# A look at mean nearest-neighbour distance and band gap across films that contain gallium

Here are 14 films that contain gallium, and for each one we've got the mean nearest-neighbour distance and band gap, computed with PBE using the unnamed plane-wave code.

```
crystal            crystal structure                     film  mean nearest-neighbour distance (Å)  band gap (eV)
AlGaAsN(11-20)                  P3m1                    3.6 Å                               1.9727          2.166
GaAlP2(11-20)                    R3m                    7.8 Å                               2.3529          1.369
Al2Ga3AsP4(11-20)                R3m                    7.9 Å                               2.3656          1.290
GaAs(110)                zinc blende                    8.1 Å                               2.4677          1.080
Al2Ga2AsP3(010)                   Cm                    9.8 Å                               2.3736          0.985
Ga3As2P(010)                    Imm2                   18.0 Å                               2.4158          0.962
Ga4SbAsP2(11-20)                 R3m                   10.2 Å                               2.4213          0.702
GaIn2As3(11-20)                    –  11 Å, As at the surface                               2.5668          0.661
Ca4LiGaAs4(010)                   Cm                    6.4 Å                               2.6579          0.375
GaInAsN(11-20)                   R3m                    5.6 Å                               2.1747          0.167
Sc2Ta2GaAs(110)                 F222                    9.1 Å                               2.7445          0.000
GaIn4Bi3As2(100)               I-4m2                    9.2 Å                               2.7620          0.000
La2AlGa3Ni2(100)                Cmmm                    6.4 Å                               2.5957          0.000
Ca3Al2GaSb(100)                 Imm2                    8.6 Å                               2.8487          0.000
```

Ca3Al2GaSb(100) has the largest mean nearest-neighbour distance here, 2.8487 Å. At the other end is AlGaAsN(11-20), with 1.9727 Å. Mean nearest-neighbour distance and band gap mostly pull in opposite directions in this table. GaAs(110) and GaInAsN(11-20) don't follow the trend. The mean nearest-neighbour distance of GaAs(110) is 2.4677 Å, that of GaInAsN(11-20) 2.1747 Å, yet GaAs(110) has the larger band gap: 1.080 eV against 0.167 eV.